We calculated the transverse speed of sound, lattice parameter a, effective hole mass and estimated Vickers hardness of 8 crystals of space group P31m that contain nitrogen. The calculations used r2SCAN and were run in the unnamed plane-wave code.

```
crystal     transverse speed of sound (km/s)   a (Å)  hole mass (mₑ)  estimated Vickers hardness (GPa)
Al2Ga3InN6                              4.43  5.5702            0.53                                16
Al3GaIn2N6                              4.22  5.6424            0.54                                14
Ga6PN5                                  4.14  5.7048            0.44                                15
AlGa3In2N6                              3.86  5.6993            0.43                                14
Ga6P5N                                  3.77  6.4585            0.29                                 9
Al2GaIn3N6                              3.68  5.7591            0.43                                12
AlGa2In3N6                              3.52  5.7886            0.34                                12
AlIn5N6                                 3.18  6.0084            0.24                                10
```

The lattice parameter a ranges from 5.5702 Å for Al2Ga3InN6 to 6.4585 Å for Ga6P5N. In general, a higher estimated Vickers hardness goes with a smaller lattice parameter a. An exception to the trend: Ga6PN5 has a higher estimated Vickers hardness than Al3GaIn2N6 (15 GPa against 14 GPa), but a larger lattice parameter a (5.7048 Å against 5.6424 Å).

Not every crystal here is known to exist. Some are only hypothetical, and the calculations cannot tell which can be made.